## Comparing volume per atom, density and formation energy across crystals that contain aluminium

The table lists the volume per atom, density and formation energy of 15 crystals that contain aluminium. All values were calculated with PBE in VASP 6.6.1.

```
crystal           structure  volume per atom (Å³)  density (g/cm³)  formation energy (eV/atom)
AlGa5Bi6                 Cm                 33.49             6.73                      0.0376
Al2In2Sb2PN            P3m1                 25.39             4.68                     -0.0644
Sc3AlGe               Pm-3m                 25.31             3.08                     -0.1414
Al2In2BiSbAs2          Pmm2                 30.37             5.22                     -0.1588
ZnAlAu         half-Heusler                 18.71             8.56                     -0.2863
Al2Ga5In3As10            Pm                 25.43             4.89                     -0.3184
Al2Ga2BP5               R3m                 19.05             3.13                     -0.3399
Ti3Al2Ga               P2/m                 16.04             4.61                     -0.4291
MnAl4Pt              I4/mmm                 16.77             5.91                     -0.4599
AlGaInBN4                Pm                 10.75             5.37                     -0.4785
Al3InAsP3              Pmm2                 22.79             3.31                     -0.4837
Al4Ni3Rh              Im-3m                 12.57             6.39                     -0.7354
AlNO4                P6_3mc                 14.97             1.94                     -0.7739
Ti2Cr2AlN3           P6_3mc                 10.86             5.13                     -0.9283
AlInCu2O4              Imm2                 12.23             5.65                     -1.5492
```

The volume per atom and the formation energy tend to rise together. A crystal with a larger volume per atom usually has a higher formation energy too. An exception is Al3InAsP3. Its volume per atom is larger than that of Ti3Al2Ga, at 22.79 Å³ against 16.04 Å³. Its formation energy is lower, though, at -0.4837 eV/atom against -0.4291 eV/atom. The highest formation energy belongs to AlGa5Bi6, with 0.0376 eV/atom. The lowest formation energy belongs to AlInCu2O4, with -1.5492 eV/atom.